## Calculated net spin moment per atom, degree of spin polarisation near the Fermi level, density of states near the Fermi level and Fermi velocity for crystals that contain platinum

Below are the net spin moment per atom, degree of spin polarisation near the Fermi level, density of states near the Fermi level and Fermi velocity for 6 crystals that contain platinum, calculated with RPBE as implemented in GPAW. Before these calculations, all structures had been relaxed with PBEsol.

\begin{tabular}{lrrrr}
\hline
crystal & net moment per atom (μB) & degree of spin polarisation (\%) & DOS within 0.2 eV of the Fermi level (states/eV per atom) & mean Fermi velocity (×10⁵ m/s) \\
\hline
CoCu2Pt (P4mm) & 0.476 & 40.8 & 0.64 & 3.7 \\
FeNiPdPt (Pmmm) & 1.166 & 54.0 & 0.81 & 3.3 \\
AlFePtRh (Pmmm) & 0.946 & 68.1 & 0.72 & 3.0 \\
Al2CoPt (P4/mmm) & 0.190 & 23.8 & 0.31 & 6.5 \\
CoNiPdPt (Pmmm) & 0.854 & 69.5 & 1.31 & 2.8 \\
MnNiPdPt (Pmmm) & 1.173 & 2.6 & 0.87 & 3.4 \\
\hline
\end{tabular}

Crystals with a higher degree of spin polarisation near the Fermi level tend to have a lower Fermi velocity, though the trend is not strict. This does not hold for CoCu2Pt and MnNiPdPt: the degree of spin polarisation near the Fermi level of CoCu2Pt is higher (40.8 % compared with 2.6 %), but its Fermi velocity is higher, 3.7 ×10⁵ m/s against 3.4 ×10⁵ m/s. CoNiPdPt has the highest degree of spin polarisation near the Fermi level in the table at 69.5 %, while MnNiPdPt has the lowest at 2.6 %.